This table lists the elastic constant C33 and electronic permittivity of 6 crystals that contain fluorine. All values were calculated with PBE+D3(BJ) in the unnamed code.

| crystal | C33 (GPa) | electronic relative permittivity |
|---|---|---|
| TaF5 (I4/m) | 246 | 2.270 |
| Sc2Br3F3 (R3) | 18 | 3.304 |
| NbF5 (I4/m) | 229 | 2.359 |
| BiF5 (I4/m) | 187 | 2.581 |
| AsF5 (I4/m) | 179 | 2.089 |
| PF5 (I4/m) | 171 | 1.909 |

The elastic constant C33 ranges from 18 GPa for Sc2Br3F3 to 246 GPa for TaF5. We see no clear connection between the elastic constant C33 and the electronic permittivity of these crystals.